### The mean nearest-neighbour distance and band gap of crystals of space group P4mm that contain oxygen

Here we look at 10 crystals of space group P4mm that contain oxygen. For each one, the table gives the mean nearest-neighbour distance and band gap as calculated with PBE+D3(BJ) using the unnamed code.

```
crystal    mean nearest-neighbour distance (Å)  band gap (eV)
CaCuSn2O4                               2.1216           0.00
CuBiO2                                  2.1205           0.00
InCuO2                                  2.0711           0.00
CuSnO2                                  2.0240           0.00
CdCuSn2O4                               2.1226           0.00
ZnCu2SnO4                               1.9982           0.00
Cd3Sn5O8                                2.2401           0.00
KBiO2                                   2.3331           0.82
Mg3Sn5O8                                2.1355           1.03
SrZrBr2O2                               2.4926           2.16
```

- As a general pattern, the mean nearest-neighbour distance tends to be larger where the band gap is larger. Some crystals may not follow it.
- Looking closely, Mg3Sn5O8 and Cd3Sn5O8 do not fit the pattern. The band gap is 1.03 eV for Mg3Sn5O8 and 0.00 eV for Cd3Sn5O8, while the mean nearest-neighbour distance is 2.1355 Å for Mg3Sn5O8 and 2.2401 Å for Cd3Sn5O8, so the mean nearest-neighbour distance of Mg3Sn5O8 is smaller.
- A quick scan shows that the mean nearest-neighbour distance ranges from 1.9982 Å for ZnCu2SnO4 up to 2.4926 Å for SrZrBr2O2.